Calculations with MEAM in LAMMPS 22 Jul 2025 give the maximum zone-centre phonon frequency without LO shift, mean nearest-neighbour distance, minimum optical phonon frequency and bulk modulus of the 6 crystals that contain manganese collected in the table.

```
crystal	max. phonon at Γ, no LO shift (cm⁻¹)	mean nearest-neighbour distance (Å)	min. optical phonon at Γ (cm⁻¹)	bulk modulus (GPa)
Mn3Co2Ni7 (P2/m)	306.7	2.502	107.9	180
MnFe2Ni5 (Cmmm)	288.4	2.500	99.7	178
MnCo3 (C2/m)	261.5	2.499	132.4	187
MnCo2Ni (Pmma)	283.5	2.492	137.9	190
MnFe2Co2 (Fmmm)	281.7	2.442	52.5	183
MnFe2Co2 (Fmm2)	295.6	2.439	45.4	188
```

The highest bulk modulus in the table belongs to MnCo2Ni, at 190 GPa, and the lowest to MnFe2Ni5, at 178 GPa. On the whole, the mean nearest-neighbour distance is smaller where the bulk modulus is higher, though the tendency is not without exceptions. The tendency has exceptions. One is Mn3Co2Ni7, which has a higher bulk modulus than MnFe2Ni5 (180 GPa against 178 GPa) but a mean nearest-neighbour distance of 2.502 Å, larger than the 2.500 Å of MnFe2Ni5.